Crystals of space group P4/mmm compared by volume per atom, formation energy and net spin moment per atom

The table lists the volume per atom, formation energy and net spin moment per atom of 16 crystals of space group P4/mmm, calculated with PBE in VASP 6.6.1. Unlike the other columns, the mean atomic mass comes from the formula alone, not from the calculations.

| crystal | volume per atom (Å³) | formation energy (eV/atom) | net moment per atom (μB) | mean atomic mass (u) |
|---|---|---|---|---|
| ScMn2CuS4 | 16.11 | -0.53 | 0.328 | 43.3 |
| Mn6Co2CN | 11.25 | 0.00 | 1.860 | 47.4 |
| Al3Co4B2 | 10.16 | -0.44 | 0.192 | 37.6 |
| Co2NiAg | 12.62 | 0.33 | 1.010 | 71.1 |
| Fe4Co3Pt | 12.19 | -0.05 | 2.136 | 74.4 |
| Ba2HfCrO6 | 13.67 | -2.81 | 0.200 | 60.1 |
| ScMnGa3 | 16.42 | -0.38 | 0.156 | 61.8 |
| MnCd3 | 19.86 | 0.16 | 0.000 | 98.0 |
| RbCaNi4As4 | 19.26 | -0.51 | 0.000 | 66.0 |
| Y2NiSiO6 | 10.35 | -2.49 | 0.058 | 36.1 |
| FeAuIr6 | 14.61 | 0.17 | 0.378 | 175.8 |
| Ca2MnIn8 | 25.40 | -0.21 | 0.000 | 95.8 |
| La3Al2RuO9 | 11.59 | -2.86 | 0.053 | 47.7 |
| NiAu | 14.36 | 0.09 | 0.173 | 127.8 |
| HfGa3Ni12 | 11.78 | -0.35 | 0.131 | 68.2 |
| BaCaMn2O6 | 11.55 | -2.17 | 0.600 | 38.3 |

The lowest formation energy belongs to La3Al2RuO9 (-2.86 eV/atom), the highest formation energy to Co2NiAg (0.33 eV/atom). Crystals with a higher mean atomic mass mostly have a higher formation energy as well.

Compare Ba2HfCrO6 with Al3Co4B2: the mean atomic mass is 60.1 u for Ba2HfCrO6 and 37.6 u for Al3Co4B2, while the formation energy is -2.81 eV/atom and -0.44 eV/atom. So the crystal with the higher mean atomic mass here has the lower formation energy. A similar mean atomic mass, 47.4 u for Mn6Co2CN and 47.7 u for La3Al2RuO9, does not bring a similar formation energy. The values are 0.00 eV/atom and -2.86 eV/atom.